This table gives net spin moment per atom and band gap on the k-point mesh for 10 crystals that contain oxygen. They were computed in VASP 6.6.1 at the r2SCAN level. The crystal structures were relaxed beforehand with PBE+U. Gaps under 0.1 eV are given as zero. The mean atomic mass is taken from the formula rather than from the calculations.

| crystal | net moment per atom (μB) | mean atomic mass (u) | gap on the k-point mesh (eV) |
|---|---|---|---|
| NaNbCr2O6 (R3) | 0.6 | 32 | 1.79 |
| La2GaCoO6 (R-3) | 0.0 | 50 | 1.54 |
| Lu2MnPtO6 (P2_1/c) | 0.0 | 70 | 1.16 |
| V2Cu4O7 (C222_1) | 0.0 | 36 | 0.81 |
| TiFeAgO4 (Imma) | 0.0 | 39 | 0.76 |
| SrLaFe2O5 (Pmc2_1) | 0.1 | 46 | 0.28 |
| Cr4Cu3PbO12 (R-3) | 0.2 | 40 | 0.00 |
| LiCr3Co2O8 (R3m) | 0.4 | 29 | 0.00 |
| Mn3Cr2FeO8 (R-3m) | 1.6 | 32 | 0.00 |
| Sr4LaV5O15 (C2/m) | 0.2 | 39 | 0.00 |

The mean net spin moment per atom is 0.7 μB for the 4 crystals that contain chromium and 0.1 μB for the others. The net spin moment per atom and the mean atomic mass tend to move in opposite directions: a larger net spin moment per atom usually goes with a lower mean atomic mass. The tendency does not hold for Cr4Cu3PbO12 and V2Cu4O7. Although the net spin moment per atom of Cr4Cu3PbO12, 0.2 μB, is larger than that of V2Cu4O7, 0.0 μB, its mean atomic mass of 40 u is higher than the 36 u of V2Cu4O7.